**Notes on crystals of space group Pmmm: density, shear modulus and longitudinal speed of sound**

The following 10 crystals of space group Pmmm were calculated with PET-OMat-S. The program was UPET. The table shows their density, shear modulus and longitudinal speed of sound.

```
crystal	density (g/cm³)	shear modulus (GPa)	longitudinal speed of sound (km/s)
InCuAu2	13.60	19.5	3.1
CoCuAgPt	12.44	36.0	3.9
Mn2PdPt	11.31	50.3	4.1
HfNbGa4	8.79	51.9	4.4
MnFe3Ni2Pt2	11.82	75.0	4.4
Ti2TaVO8	5.66	84.1	7.5
NiPdPtRu	13.75	88.6	5.0
TiV3O8	4.38	105.2	9.1
NbCoNiRu	9.81	111.7	6.1
TaCoRhRu	13.25	125.5	5.6
```

Of all entries, TaCoRhRu has the highest shear modulus (125.5 GPa). At the other end stands InCuAu2, with 19.5 GPa. The shear modulus and the longitudinal speed of sound tend to rise together. Where the shear modulus is higher, the longitudinal speed of sound is mostly higher too. TaCoRhRu is an exception. Its shear modulus is higher than that of Ti2TaVO8 (125.5 GPa against 84.1 GPa). Yet its longitudinal speed of sound, 5.6 km/s, is lower than that of Ti2TaVO8, 7.5 km/s. The 3 crystals that contain ruthenium have a mean shear modulus of 108.6 GPa. For the others, the mean is 60.3 GPa.